## Table of Poisson's ratio, elastic constant C33 and volume per atom for crystals of three elements

Each row gives the calculated Poisson's ratio, elastic constant C33 and volume per atom for one of 11 crystals of three elements. The calculations used MACE-MPA-0, run in MACE 0.3.16.

```
crystal,structure,Poisson's ratio,C33 (GPa),volume per atom (Å³)
HgCdSe2,P4/mmm,0.3244,82.0,24.2
AlGa2As3,P3m1,0.2938,132.7,23.5
GaBiO4,P3_121,0.4047,51.8,16.5
ZrMoSi,P-62m,0.2950,288.9,16.8
Ga2CO,P-6m2,0.3522,210.1,12.3
CoNiRu2,P-6m2,0.2879,448.0,12.5
NbAl5Rh4,P4/mmm,0.2911,262.9,14.1
Al4CuRu,I422,0.2971,191.9,15.4
Co2NiCu,P4/mmm,0.2912,277.2,11.2
Ti2NiMo,P4/mmm,0.3596,202.0,14.8
AlInBi2,P-4m2,0.3499,46.7,36.2
```

At the two ends of the range in Poisson's ratio stand GaBiO4, with 0.4047, and CoNiRu2, with 0.2879. Crystals with a higher elastic constant C33 tend to have a lower Poisson's ratio. An exception is Ga2CO. With a higher elastic constant C33 than AlGa2As3 (210.1 GPa and 132.7 GPa), it has the higher Poisson's ratio (0.3522 and 0.2938). Averaged over the 3 crystals that contain gallium, the Poisson's ratio is 0.3502. The remaining crystals average 0.3120.